The minimum direct gaps of crystals of space group Cmmm

Calculations with revPBE in GPAW 26.7.0 provided the minimum direct gaps of 11 crystals of space group Cmmm, which are listed in the table below. Before these calculations, all structures were relaxed with PBEsol. Unlike the other columns, the mean atomic mass is obtained from the formula rather than from the calculations.

```
crystal     minimum direct gap (eV)  mean atomic mass (u)
W2MoO9                         1.03                 50.64
Ta2O5                          2.85                 63.13
Ca3ZnF8                        5.93                 28.13
SiGeO4                         3.20                 27.45
Mg2AlTlCl8                     3.97                 46.96
TlBiBr4                        1.24                122.16
Mg3ZnF8                        6.04                 24.19
ZnCd3F8                        3.02                 46.22
Mg3ZnO4                        3.52                 25.29
TlBiI4                         0.99                153.49
GeSnO4                         1.06                 42.56
```

The minimum direct gap and the mean atomic mass tend to move in opposite directions: where the minimum direct gap is larger, the mean atomic mass is mostly lower. The trend does not hold for Ta2O5 and GeSnO4. Although the minimum direct gap of Ta2O5 is larger, at 2.85 eV compared with 1.06 eV, its mean atomic mass is higher: 63.13 u against 42.56 u.